**Results for crystals that contain strontium: density and band gap**

This table contains density and band gap of 12 crystals that contain strontium. The values come from r2SCAN calculations run in VASP. The column for mean atomic mass is computed from the formula alone.

| crystal | density (g/cm³) | mean atomic mass (u) | band gap (eV) |
|---|---|---|---|
| KSrBr3 (cubic perovskite) | 2.91 | 73 | 4.4 |
| SrTlI3 (cubic perovskite) | 4.34 | 135 | 2.9 |
| SrCl2 (fluorite) | 3.07 | 53 | 6.0 |
| Sr2Y (cubic Laves) | 3.15 | 88 | 0.0 |
| Sr3Y (Cu3Au type) | 2.96 | 88 | 0.0 |
| Sr2MgAl3 (P6_3/mmc) | 3.09 | 47 | 0.0 |
| SrO (NiAs type) | 5.06 | 52 | 3.5 |
| Sr2TeS (P4/mmm) | 4.22 | 84 | 2.4 |
| SrMg3O4 (I4/mmm) | 3.98 | 28 | 3.4 |
| SrCaTe2 (R-3m) | 4.54 | 96 | 2.0 |
| SrCuS2 (P4/nmm) | 4.23 | 54 | 0.0 |
| NaSrI3 (cubic perovskite) | 3.12 | 98 | 3.1 |

No clear relation between band gap and mean atomic mass is seen in this table.